# Band gap and electronic permittivity across crystals that contain oxygen

This table gives calculated band gap and electronic permittivity for 19 crystals that contain oxygen. The calculations used r2SCAN+D3(BJ) and were run in the unnamed plane-wave code. The structures come from an earlier relaxation with r2SCAN. The mean atomic mass is not a calculated result. It follows from the formula.

```
crystal,structure,band gap (eV),mean atomic mass (u),electronic relative permittivity
MgGeO3,R-3,4.849,28.99,3.380
LaYAl2O6,Imm2,4.671,37.78,4.150
LaNbO4,I4_1/a,4.669,49.30,4.328
LuY2ScO6,Cm,4.498,49.37,3.937
ZrHf3O8,P1,4.422,62.89,4.620
Zr3HfO8,P1,4.219,48.35,4.777
Sc2TaNbO8,P2,4.185,40.98,4.827
NbGaO4,C2/m,4.046,37.77,4.213
Si2GeSnO8,P1,3.919,31.29,2.589
MgSnO3,R-3,3.541,38.20,3.565
Cs3NbO8,I-42m,3.377,51.64,2.811
YAl2InO6,Cm,3.371,35.37,3.698
Rb3NbO8,I-42m,3.329,39.78,2.669
Ca2AuBrO2,R-3m,3.251,64.84,4.029
Na3NbO8,I-42m,3.245,24.16,2.754
BaSrO4,Cmmm,3.073,48.16,3.236
ScInO3,Cm,3.066,41.55,4.285
La4C4S3O,Cm,2.281,59.66,5.326
GeSnO4,I4_1md,1.917,42.56,4.137
```

The range of band gap runs from 1.917 eV for GeSnO4 up to 4.849 eV for MgGeO3. The band gap does not follow the electronic permittivity in any clear way. Compare LaYAl2O6 and GeSnO4. Their electronic permittivity is nearly equal, 4.150 and 4.137, while their band gap clearly differs, 4.671 eV and 1.917 eV.